Calculated values of band gaps for crystals that contain oxygen

Calculations with PW91, carried out in VASP 6.6.1, gave the band gaps of 7 crystals that contain oxygen shown in the table. Prior to these calculations, the structures were relaxed with PBE. The values of mean atomic mass were taken from the formulas and were not part of the computed results.

```
crystal,structure,band gap (eV),mean atomic mass (u)
CsScSO,Pmm2,1.37,56
ZrHfO4,R-3m,3.44,56
Sr2HfRuO6,C2/m,0.00,55
Y2TaNbO8,P1,2.85,48
Zr2HfGeO8,Amm2,2.43,47
SrZrO3,P4mm,3.36,45
MgZnO2,Pmn2_1,1.67,30
```

With 3.44 eV, ZrHfO4 showed the largest band gap of all entries. At the other end, the band gap of Sr2HfRuO6 was 0.00 eV. Within this table, the band gap could not be predicted from the mean atomic mass. For ZrHfO4 and Sr2HfRuO6, the mean atomic mass was almost equal, 56 u versus 55 u, while the band gap was 3.44 eV for ZrHfO4 and 0.00 eV for Sr2HfRuO6.

The band gaps from PW91 are typically lower than those found by measurement. Not all of the crystals considered here are known to be accessible in practice, since some exist only on paper, and calculations of this kind do not settle the question.